**Computed basal-plane lattice thermal conductivity at 300 K and volume per atom for a set of crystals of space group R-3m**

For 8 crystals of space group R-3m, the table gives the basal-plane lattice thermal conductivity at 300 K and volume per atom as calculated with PET-OMAD-S. The calculations were run in UPET 0.3.1.

| crystal | basal-plane lattice thermal conductivity at 300 K (W/(m K)) | volume per atom (Å³) |
|---|---|---|
| CsBiTe2 | 1.2 | 39.8 |
| Ca2AsI | 2.1 | 29.8 |
| NaInSe2 | 2.1 | 23.8 |
| RbScO2 | 8.2 | 14.4 |
| InAlN2 | 10.9 | 10.4 |
| LiCoO2 | 38.4 | 7.9 |
| B | 97.9 | 7.2 |
| B6O | 200.7 | 7.3 |

As a general tendency, the volume per atom and the basal-plane lattice thermal conductivity at 300 K move in opposite directions: crystals whose volume per atom is larger usually have a lower basal-plane lattice thermal conductivity at 300 K. B and B6O are one counterexample. The volume per atom of B6O (7.3 Å³) is larger than that of B (7.2 Å³), but the basal-plane lattice thermal conductivity at 300 K of B6O (200.7 W/(m K)) is higher than that of B (97.9 W/(m K)).

Although B and B6O are close in volume per atom (7.2 Å³ and 7.3 Å³), their basal-plane lattice thermal conductivity at 300 K is clearly not the same, at 97.9 W/(m K) for B and 200.7 W/(m K) for B6O. Taken together, the 3 crystals in the table that contain oxygen have a mean volume per atom of 9.9 Å³. For the other crystals, the mean is 22.2 Å³.